Electron affinity, ionisation energy, band gap and mean nearest-neighbour distance for sheets that contain oxygen, as calculated

The table below lists the electron affinity, ionisation energy, band gap and mean nearest-neighbour distance of 10 sheets that contain oxygen, all calculated with rev-vdW-DF2 in VASP.

```
crystal            form  electron affinity (eV)  ionisation energy (eV)  band gap (eV)  mean nearest-neighbour distance (Å)
AsPO4      single layer                     4.6                     8.9            4.3                                 1.59
SbBrO      single layer                     5.2                     7.0            1.8                                 2.55
Pb3SO6         2 layers                     3.8                     6.7            2.9                                 1.88
AgNO2          3 layers                     6.0                     6.7            0.6                                 1.48
ZnPtO2         3 layers                     5.2                     5.9            0.7                                 2.06
AgPb4ClO4      2 layers                     3.2                     5.7            2.5                                 2.31
PdSeO3     single layer                     4.3                     5.4            1.1                                 1.80
LiSbO2         2 layers                     3.6                     4.9            1.3                                 1.99
GePbO2     single layer                     2.5                     4.8            2.4                                 2.00
SnPb2O3    single layer                     2.4                     4.7            2.2                                 2.25
```

The ionisation energy is highest for AsPO4, at 8.9 eV, and lowest for SnPb2O3, at 4.7 eV. On the whole, the electron affinity is larger where the ionisation energy is higher, although this is a tendency and not a strict rule. AsPO4 and AgNO2 go against this. Although AsPO4 has the higher ionisation energy of the two (8.9 eV and 6.7 eV), its electron affinity of 4.6 eV is smaller than the 6.0 eV of AgNO2.